The table below lists the mean nearest-neighbour distance and band gap of 12 films that contain indium, calculated with r2SCAN+D3(BJ)-ATM in the unnamed code.

```
crystal	crystal structure	film	mean nearest-neighbour distance (Å)	band gap (eV)
MgIn5(10-10)	–	10 Å, In at the surface	3.10	0.0
MgAl2In3(10-10)	–	10 Å, Al at the surface	2.79	0.0
In4CdSb4S(11-20)	R3m	6.8 Å	2.72	0.7
In2AgAsSe2(100)	I-4m2	10.7 Å	2.59	0.0
AlInSbAs(11-20)	P3m1	15.3 Å	2.54	1.0
In4AsP3(11-20)	P3m1	6.3 Å	2.54	1.5
GaIn4P5(11-20)	R3m	8.2 Å	2.47	1.6
Ga2InAs3(100)	Imm2	8.2 Å	2.46	1.3
YScInN3(010)	Imm2	9.5 Å	2.27	1.6
Sc3InN4(110)	P4/mmm	11.4 Å	2.21	1.2
InN(10-10)	wurtzite	6.1 Å	2.07	0.8
GaInF6(11-20)	R-3	12.9 Å	1.89	4.1
```

In general, a larger band gap goes with a smaller mean nearest-neighbour distance, although the trend is not strict. The trend does not hold for In4AsP3(11-20) and InN(10-10). Although the band gap of In4AsP3(11-20) is larger, at 1.5 eV compared with 0.8 eV, its mean nearest-neighbour distance is larger: 2.54 Å against 2.07 Å. Of the crystals in the table, 3 contain gallium. Their mean band gap is 2.3 eV, against 0.8 eV for the others.